**Crystals of space group P4/nmm that contain arsenic: elastic constant C33, Grüneisen parameter, transverse speed of sound and elastic constant C44**

We collect here the elastic constant C33, Grüneisen parameter, transverse speed of sound and elastic constant C44 of 8 crystals of space group P4/nmm that contain arsenic. PBEsol calculations in VASP provide every value.

| crystal | C33 (GPa) | Grüneisen parameter at 300 K | transverse speed of sound (km/s) | C44 (GPa) |
|---|---|---|---|---|
| YCuAs2 | 141.2 | 1.9 | 2.891 | 55.5 |
| LiBeAs | 98.6 | 1.3 | 3.221 | 35.9 |
| NaMgAs | 66.2 | 1.4 | 2.670 | 16.0 |
| KCdAs | 43.2 | 1.3 | 1.925 | 12.9 |
| NaFeAs | 57.3 | 1.0 | 2.639 | 28.3 |
| TaSiAs | 355.8 | 1.6 | 3.340 | 98.5 |
| ScCuAs2 | 138.5 | 1.8 | 2.930 | 58.2 |
| MoSiAs | 309.0 | 2.1 | 3.505 | 94.5 |

The table shows a tendency for the transverse speed of sound to increase along with the elastic constant C33. Compare YCuAs2 with LiBeAs: the elastic constant C33 of YCuAs2, 141.2 GPa, exceeds that of LiBeAs, 98.6 GPa, yet the transverse speed of sound of YCuAs2, 2.891 km/s, is lower than the 3.221 km/s of LiBeAs. At the top of the range in transverse speed of sound stands MoSiAs with 3.505 km/s. At the bottom stands KCdAs with 1.925 km/s.